How crystals that contain calcium compare in band gaps

For 6 crystals that contain calcium, we calculate the band gaps with DSH, running the calculations in VASP, and collect the results in the table below. The structures come from an earlier relaxation with r2SCAN. Unlike the other columns, the mean atomic mass needs no calculation beyond the formula itself.

| crystal | band gap (eV) | mean atomic mass (u) |
|---|---|---|
| CaHgF4 (P4/mmm) | 6.954 | 52.8 |
| Ca2AlAgTe4 (I-42m) | 3.009 | 90.7 |
| CaSO4 (Cmcm) | 10.195 | 22.7 |
| CaHgF4 (P4/nmm) | 6.506 | 52.8 |
| CaF2 (fluorite) | 12.886 | 26.0 |
| Ca4Bi2O (I4/mmm) | 1.704 | 84.9 |

Sort the crystals by band gap, and their mean atomic masses mostly run the other way. With a band gap of 3.009 eV, Ca2AlAgTe4 outranks Ca4Bi2O at 1.704 eV. Its mean atomic mass, however, comes out higher: 90.7 u for Ca2AlAgTe4 against 84.9 u for Ca4Bi2O. Among the crystals, 3 contain fluorine. Their mean band gap is 8.782 eV, against 4.969 eV for all the others.